## Calculated band gap and effective hole mass of crystals that contain germanium

For 6 crystals that contain germanium, the band gap and effective hole mass listed here were calculated with revPBE, using GPAW. Structural relaxation preceded these calculations and was done with r2SCAN. The mean atomic mass is given by the chemical formula alone and was not calculated.

```json
[
  {"crystal": "Ge3SnTe4", "structure": "Cm", "band gap (eV)": 0.52, "mean atomic mass (u)": 106, "hole mass (mₑ)": 0.211},
  {"crystal": "Ge6SnPbTe8", "structure": "Cm", "band gap (eV)": 0.57, "mean atomic mass (u)": 111, "hole mass (mₑ)": 0.250},
  {"crystal": "Ge3PbTe4", "structure": "Cm", "band gap (eV)": 0.67, "mean atomic mass (u)": 117, "hole mass (mₑ)": 0.266},
  {"crystal": "Ti3GeO8", "structure": "Pmmm", "band gap (eV)": 1.47, "mean atomic mass (u)": 29, "hole mass (mₑ)": 2.060},
  {"crystal": "ZrHfTiGeO8", "structure": "Pm", "band gap (eV)": 3.45, "mean atomic mass (u)": 43, "hole mass (mₑ)": 3.049},
  {"crystal": "ZrHf2GeO8", "structure": "Pmm2", "band gap (eV)": 4.05, "mean atomic mass (u)": 54, "hole mass (mₑ)": 3.200}
]
```

Every crystal holds the same rank by band gap as by effective hole mass. At the top of the range in effective hole mass stands ZrHf2GeO8 with 3.200 mₑ, while Ge3SnTe4, with 0.211 mₑ, sits at the bottom. On average, the effective hole mass is 0.242 mₑ for the 3 crystals that contain tellurium, against 2.770 mₑ for the rest.